Using GPAW 26.7.0 with r2SCAN, I obtained the distance to the site's neighbours, change in volume per atom, substitution energy and gap between filled and empty levels of 10 carbon-doped crystals, listed in the table below.

```
crystal   crystal structure                     defect  mean distance to neighbours (Å)  change in volume (%)  substitution energy (eV)  gap between filled and empty levels (eV)
BN                 wurtzite  C-doped, cell of 36 atoms                             1.58                  0.86                       4.6                                     0.000
Si2GeN4              P2_1/m  C-doped, cell of 28 atoms                             1.82                  1.34                       3.4                                     1.267
Si3N4                 I-43d  C-doped, cell of 28 atoms                             1.82                  1.22                       3.1                                     1.666
Si3Ge3N8                 R3  C-doped, cell of 28 atoms                             1.87                  1.20                       2.7                                     1.612
Ge3N4                 I-43d  C-doped, cell of 28 atoms                             1.91                  1.09                       2.2                                     1.634
Si5Ge2                 Imm2  C-doped, cell of 28 atoms                             2.01                 -4.79                       1.3                                     0.220
Al5GaAs6               Pmm2  C-doped, cell of 24 atoms                             2.02                 -5.06                       2.6                                     0.000
GaAs               wurtzite  C-doped, cell of 36 atoms                             2.05                 -3.22                       2.8                                     0.000
SiGe7                  Amm2  C-doped, cell of 32 atoms                             2.09                 -3.81                       2.2                                     0.000
OsAs2                  Pnnm  C-doped, cell of 24 atoms                             2.33                 -1.45                       4.0                                     0.000
```

There is a general tendency for the gap between filled and empty levels to be larger when the change in volume per atom is larger. The tendency does not hold for C-doped BN and C-doped Si5Ge2. The change in volume per atom of C-doped BN is larger (0.86 %, against -4.79 % for C-doped Si5Ge2). Its gap between filled and empty levels is smaller (0.000 eV, against 0.220 eV).

Of the crystals in the table, C-doped Si2GeN4 has the largest change in volume per atom (1.34 %) and C-doped Al5GaAs6 the smallest (-5.06 %). Averaged over the 5 crystals that contain nitrogen, the change in volume per atom is 1.14 %. For the remaining crystals, the mean is -3.67 %.

I treat all defects as neutral, and the reference for exchanged atoms is the pure elements.